# Computed density, formation energy and mean nearest-neighbour distance of selected crystals that contain titanium

The table below gives the density, formation energy and mean nearest-neighbour distance of 9 crystals that contain titanium. All values were calculated with SevenNet-l3i5 in SevenNet.

| crystal | structure | density (g/cm³) | formation energy (eV/atom) | mean nearest-neighbour distance (Å) |
|---|---|---|---|---|
| Hf3TiO8 | C222 | 7.26 | −3.42 | 2.0192 |
| ZrTi3O8 | C222 | 4.01 | −3.10 | 1.9581 |
| Zr2TiO6 | C222 | 2.49 | −3.07 | 1.8931 |
| TiO2 | P4_2/nmc | 4.36 | −2.92 | 1.8933 |
| HfTiC2 | Pmmn | 9.08 | −0.91 | 2.2135 |
| Ti3Pt | Pm-3n | 8.76 | −0.69 | 2.5966 |
| ZrTiSi4 | Amm2 | 4.48 | −0.63 | 2.5484 |
| TiSn3Se2S6 | C2 | 4.27 | −0.57 | 2.5377 |
| Ti6InSn | Pm-3 | 6.00 | −0.27 | 2.6623 |

On the whole, a larger mean nearest-neighbour distance goes together with a higher formation energy in this table. The tendency does not hold for Hf3TiO8 and Zr2TiO6. With 2.0192 Å against 1.8931 Å, Hf3TiO8 has the larger mean nearest-neighbour distance, but with −3.42 eV/atom against −3.07 eV/atom, its formation energy is lower.